Films that contain gallium: surface energy, minimum direct gap and ionisation energy

None of the values in this table are measured. The surface energy, minimum direct gap and ionisation energy of these 13 films that contain gallium come from LDA calculations carried out in VASP.

| crystal | crystal structure | film | surface energy (J/m²) | minimum direct gap (eV) | ionisation energy (eV) |
|---|---|---|---|---|---|
| RbGaF4(100) | I-4m2 | 11.1 Å | 0.123 | 5.0 | 8.76 |
| Ga2S3(010) | Cc | 12.6 Å | 0.638 | 1.9 | 6.56 |
| Al2Ga3P5(010) | Cm | 3.8 Å | 0.845 | 2.1 | 5.90 |
| Al2GaP3(11-20) | P3m1 | 9.6 Å | 1.062 | 1.1 | 5.73 |
| GaAlN2(11-20) | P3m1 | 4.7 Å | 2.425 | 1.6 | 5.70 |
| GaInAsP(11-20) | R3m | 4.0 Å | 0.569 | 1.8 | 5.53 |
| Ga3SbP2(11-20) | P3m1 | 4.0 Å | 0.607 | 1.7 | 5.45 |
| GaBSbAs(11-20) | R3m | 3.8 Å | 0.772 | 1.2 | 5.35 |
| AlGaPN(11-20) | P3m1 | 6.9 Å | 0.644 | 1.6 | 5.35 |
| Al2Ga2InAs5(11-20) | R3m | 8.1 Å | 0.757 | 1.3 | 5.29 |
| GaIn2As3(100) | I-4m2 | 4.2 Å | 0.571 | 1.1 | 5.23 |
| GaInSbAs(11-20) | R3m | 4.3 Å | 0.431 | 1.4 | 5.22 |
| GaInSb2(100) | Pmn2_1 | 8.8 Å | 0.486 | 1.2 | 4.97 |

As a rule, the crystals with a higher ionisation energy also have a larger minimum direct gap, though the rule is not strict. A counterexample is Al2GaP3(11-20), which has a higher ionisation energy than AlGaPN(11-20) (5.73 eV against 5.35 eV) and still a minimum direct gap that is smaller (1.1 eV against 1.6 eV).